The table lists the calculated longitudinal speed of sound, entropy at 298 K and elastic constant C12 of 17 crystals that contain yttrium, obtained at the PBEsol level with VASP.

| crystal | structure | longitudinal speed of sound (km/s) | entropy at 298 K (J/(K·mol of atoms)) | C12 (GPa) |
|---|---|---|---|---|
| YPdBi | half-Heusler | 3.946 | 40.5 | 61.27 |
| KYSe2 | R-3m | 4.156 | 38.6 | 21.38 |
| YZn5 | P6/mmm | 4.921 | 37.4 | 58.10 |
| LiYS2 | R-3m | 5.327 | 28.4 | 33.06 |
| YAl2 | cubic Laves | 6.514 | 28.1 | 35.40 |
| YP | rock salt | 6.206 | 27.8 | 27.11 |
| YRu3B2 | P6/mmm | 6.664 | 26.0 | 192.17 |
| NaYO2 | R-3m | 6.111 | 22.1 | 62.55 |
| Y3GaN4 | P-4m2 | 5.703 | 21.7 | 78.71 |
| YGaN2 | P-4m2 | 5.797 | 21.0 | 67.52 |
| YOF | R-3m | 6.643 | 20.8 | 104.67 |
| YAsO4 | I4_1/amd | 6.638 | 19.1 | 43.43 |
| YSc2N3 | I4/mmm | 8.819 | 18.6 | 92.61 |
| YPO4 | I4_1/amd | 7.353 | 15.6 | 31.40 |
| Y3ScB8 | P6/mmm | 9.064 | 14.4 | 47.35 |
| Y3ZrB8 | P6/mmm | 8.845 | 14.3 | 47.57 |
| YB2C2 | P4/mbm | 8.999 | 12.1 | 213.86 |

At one end of the range was Y3ScB8, with a longitudinal speed of sound of 9.064 km/s. At the other was YPdBi, with 3.946 km/s. Crystals with a higher entropy at 298 K mostly had a lower longitudinal speed of sound.

One exception was YAl2 compared with Y3GaN4. Its entropy at 298 K was higher, at 28.1 J/(K·mol of atoms) versus 21.7 J/(K·mol of atoms), but its longitudinal speed of sound, at 6.514 km/s, was higher than the 5.703 km/s of Y3GaN4. Averaged over the 4 crystals that contain boron, the longitudinal speed of sound came to 8.393 km/s. For the others it was 6.010 km/s.